What follows is a table of ionisation energy, electron affinity and band gap for 9 sheets that contain selenium, computed with GPAW at the r2SCAN level. The crystal structures used here had already been relaxed with r2SCAN+D3(BJ) before these calculations were run.

```json
[
  {"crystal": "SnSe2", "form": "turned 180°, Se over Se", "ionisation energy (eV)": 6.3, "electron affinity (eV)": 5.32, "band gap (eV)": 1.0},
  {"crystal": "Bi2Se3", "form": "3 layers", "ionisation energy (eV)": 5.8, "electron affinity (eV)": 5.04, "band gap (eV)": 0.7},
  {"crystal": "HfSe2", "form": "2 layers", "ionisation energy (eV)": 5.9, "electron affinity (eV)": 4.97, "band gap (eV)": 0.9},
  {"crystal": "Hf2TeSeS2", "form": "single layer", "ionisation energy (eV)": 5.2, "electron affinity (eV)": 4.82, "band gap (eV)": 0.4},
  {"crystal": "MoTeSe", "form": "4 layers", "ionisation energy (eV)": 5.1, "electron affinity (eV)": 4.49, "band gap (eV)": 0.6},
  {"crystal": "InSe", "form": "2 layers", "ionisation energy (eV)": 5.9, "electron affinity (eV)": 4.42, "band gap (eV)": 1.5},
  {"crystal": "NbSeSBr2", "form": "2 layers", "ionisation energy (eV)": 5.7, "electron affinity (eV)": 4.39, "band gap (eV)": 1.3},
  {"crystal": "BiSbTe2Se", "form": "single layer", "ionisation energy (eV)": 5.3, "electron affinity (eV)": 4.35, "band gap (eV)": 0.9},
  {"crystal": "Pt2SnSe4S2", "form": "single layer", "ionisation energy (eV)": 6.3, "electron affinity (eV)": 4.34, "band gap (eV)": 1.9}
]
```

The ionisation energies and band gaps in the table broadly rise together, so that a crystal with a higher ionisation energy usually also has a larger band gap. Set against NbSeSBr2, HfSe2 breaks the pattern: with 5.9 eV its ionisation energy is higher than the 5.7 eV of NbSeSBr2, but with 0.9 eV its band gap is smaller than the 1.3 eV of NbSeSBr2. In addition, the data set shows SnSe2 with a higher ionisation energy than InSe (6.3 eV and 5.9 eV, respectively), and SnSe2 still ends up with a smaller band gap, 1.0 eV as opposed to 1.5 eV.